Crystals that contain gold, densities of states near the Fermi level

I calculated the densities of states near the Fermi level of 12 crystals that contain gold with PBEsol, using the unnamed plane-wave code, and collected the results in the table below. Unlike the other columns, the mean atomic mass needs no calculation beyond the formula.

\begin{tabular}{lrr}
\hline
crystal & mean atomic mass (u) & DOS within 0.2 eV of the Fermi level (states/eV per atom) \\
\hline
Cu3AuSn4 (P-3m1) & 108 & 0.32 \\
InAuO (Cmme) & 109 & 0.09 \\
TiAu (Pmma) & 122 & 0.97 \\
Co3Au3Sb2 (P4mm) & 126 & 0.98 \\
Ag3Au (Pmm2) & 130 & 0.25 \\
InAg2Au (P3m1) & 132 & 0.21 \\
AlAu2 (P6\_3/mmc) & 140 & 0.23 \\
AgAu2Sn (P-6m2) & 155 & 0.51 \\
InAu3 (Cu3Au type) & 176 & 0.31 \\
AgAu2Pt3 (Amm2) & 181 & 0.47 \\
AgAu5 (C2/m) & 182 & 0.27 \\
AgAu5 (R32) & 182 & 0.31 \\
\hline
\end{tabular}

The density of states near the Fermi level and the mean atomic mass appear unrelated in this set of crystals. The density of states near the Fermi level ranges from 0.09 states/eV per atom for InAuO up to 0.98 states/eV per atom for Co3Au3Sb2. Averaged over the 3 crystals that contain indium, the density of states near the Fermi level is 0.20 states/eV per atom. For the rest it is 0.48 states/eV per atom.